The table below covers 9 sheets that contain germanium. Its columns give the mean nearest-neighbour distance, interlayer binding energy and layer spacing. None of these values was measured. They come from rev-vdW-DF2 calculations in VASP 6.6.1.

| crystal | form | mean nearest-neighbour distance (Å) | binding energy of the two layers (J/m²) | layer spacing (Å) |
|---|---|---|---|---|
| GeC | turned 180°, C over C | 1.865 | 0.185 | 4.0739 |
| GeSb2S4 | turned 180°, S over Sb | 2.657 | 0.326 | 12.7794 |
| GeSb2Se4 | turned 180°, Se over Ge | 2.787 | 0.336 | 13.2957 |
| GeBiSbSe4 | turned 180°, Se over Bi | 2.807 | 0.330 | 13.3395 |
| Ge2BiSbSe5 | turned 180°, Se over Sb | 2.825 | 0.313 | 16.3197 |
| GeIBr | turned 180°, I over Br | 2.898 | 0.134 | 7.2935 |
| GeSb2Te4 | parallel, Te over Sb | 2.982 | 0.312 | 14.2294 |
| GeBi2Te3Se | parallel, Te over Bi | 2.998 | 0.304 | 14.2177 |
| GeBi2Te4 | turned 180°, Te over Bi | 3.033 | 0.331 | 14.2528 |

- Compare the layer spacing with the mean nearest-neighbour distance. On the whole, a larger layer spacing comes with a larger mean nearest-neighbour distance.
- Compare Ge2BiSbSe5 with GeBi2Te3Se. The layer spacing is 16.3197 Å for Ge2BiSbSe5 and 14.2177 Å for GeBi2Te3Se. By the tendency, you would expect the opposite of what we find: the mean nearest-neighbour distance of Ge2BiSbSe5 is smaller, 2.825 Å against 2.998 Å.
- Of all crystals here, Ge2BiSbSe5 has the largest layer spacing: 16.3197 Å. GeC has the smallest layer spacing: 4.0739 Å.
- Among the crystals that contain bismuth, 4 in all, the mean layer spacing is 14.5324 Å. Among the others it is 10.3344 Å.